For 13 crystals that contain molybdenum, the density, mean nearest-neighbour distance and formation energy were calculated with PET-OMat-S using UPET, and the results are collected in the following table.

| crystal | structure | density (g/cm³) | mean nearest-neighbour distance (Å) | formation energy (eV/atom) |
|---|---|---|---|---|
| TaNbW5Mo | R3m | 16.15 | 2.751 | −0.06 |
| W3Mo2 | C2/m | 15.41 | 2.748 | −0.01 |
| TiTaW2Mo4 | R-3m | 12.65 | 2.737 | −0.13 |
| Ta2Co3Mo3 | Amm2 | 11.81 | 2.567 | 0.13 |
| CoPtMo6 | Pm-3 | 11.40 | 2.494 | −0.02 |
| HfVMo2 | P2/m | 10.63 | 2.656 | 0.04 |
| Co3Mo | Cu3Au type | 9.86 | 2.532 | −0.01 |
| MoAs | I4_1md | 8.66 | 2.563 | −0.19 |
| CrMoN2 | R-3m | 7.75 | 2.081 | −0.32 |
| TiMoSnTe6 | Cm | 6.74 | 2.772 | −0.31 |
| Al4RuMo | Cmmm | 5.72 | 2.649 | −0.35 |
| TiMoSi4 | Amm2 | 5.00 | 2.521 | −0.36 |
| PdMoS4 | Imma | 4.55 | 2.412 | −0.30 |

The formation energy and the density broadly rise together. Where the formation energy is higher, the density is usually higher too. A counterexample is provided by HfVMo2, whose formation energy of 0.04 eV/atom is higher than the −0.06 eV/atom of TaNbW5Mo, while its density of 10.63 g/cm³ is lower than that of TaNbW5Mo, which is 16.15 g/cm³.